GPAW was used to calculate the electron affinity and surface energy of 6 films with (11-20) faces with r2SCAN, and the results were entered in the table.

| crystal | crystal structure | film | electron affinity (eV) | surface energy (J/m²) |
|---|---|---|---|---|
| CdHgSeS(11-20) | R3m | 8.5 Å | 4.5 | 0.29 |
| K4HgP2(11-20) | R-3m | 8.4 Å | 2.2 | 0.34 |
| KHgAs(11-20) | P6_3/mmc | 6.8 Å | 3.6 | 0.41 |
| In2SbAs(11-20) | P3m1 | 6.7 Å | 4.2 | 0.44 |
| GaAlAs2(11-20) | R3m | 8.0 Å | 4.0 | 0.78 |
| SrAgAs(11-20) | P6_3/mmc | 6.7 Å | 3.9 | 0.94 |

The surface energy of a crystal here gave no useful indication of its electron affinity.